### Calculated minimum direct gaps for crystals that contain nitrogen

Here we look at 11 crystals that contain nitrogen. The table shows their minimum direct gaps. We calculated these values with vdW-DF-cx, using SIESTA. The structures used here were not relaxed with the same method. They were relaxed beforehand with PBEsol. The average atomic mass is given for reference. It follows from the formula of each crystal.

```
crystal    structure  mean atomic mass (u)  minimum direct gap (eV)
ZnGeN2        Pna2_1                    42                    1.923
Si3N4          Fd-3m                    20                    3.326
Sc3Al2N5        R-3m                    26                    1.514
Hf3N4          I-43d                    84                    1.848
AlGaIn2N4         Cm                    48                    0.965
Si3N4           P31c                    20                    4.644
Ge3N4          I-43d                    39                    1.988
Mg2Be4P3N         Cm                    19                    0.573
HfSi5N8          I-4                    31                    3.429
B2PN             R3m                    17                    1.463
Si3N4          I-43d                    20                    4.153
```

The mean atomic mass does not rise or fall in any clear way with the minimum direct gap. For these crystals, the two seem unrelated. Some crystals contain silicon. There are 4 of them. On average, their minimum direct gap is 3.888 eV. For the others, the average is 1.468 eV. The minimum direct gap is largest for Si3N4 (P31c). Its value is 4.644 eV. The minimum direct gap is smallest for Mg2Be4P3N. Its value is 0.573 eV.